Below are the band gap, ionisation energy and electron affinity for 11 single layers. All values were calculated with RPBE using GPAW 26.7.0. Structures were not relaxed with the method used here but earlier, with PBEsol.

| crystal | band gap (eV) | ionisation energy (eV) | electron affinity (eV) |
|---|---|---|---|
| ZrMoS4 | 0.000 | 6.09 | 6.066 |
| Hf2TiS6 | 0.615 | 6.04 | 5.426 |
| TiSn2S6 | 0.669 | 6.31 | 5.641 |
| ZrSeS | 0.676 | 5.76 | 5.082 |
| Sb2Te3 | 0.789 | 4.71 | 3.917 |
| PtSnS4 | 1.302 | 6.01 | 4.705 |
| ZrMo2O8 | 3.020 | 8.52 | 5.502 |
| Hf2SnO6 | 3.616 | 7.86 | 4.246 |
| AlN | 3.653 | 5.19 | 1.539 |
| AlBN2 | 4.109 | 5.22 | 1.114 |
| BN | 4.663 | 5.62 | 0.955 |

BN has the largest band gap in the table, 4.663 eV, and ZrMoS4 the smallest, 0.000 eV. A larger electron affinity mostly goes with a smaller band gap in this table. The tendency does not hold for ZrMo2O8 and ZrSeS: ZrMo2O8 has the larger electron affinity, 5.502 eV against 5.082 eV, but a larger band gap, 3.020 eV against 0.676 eV.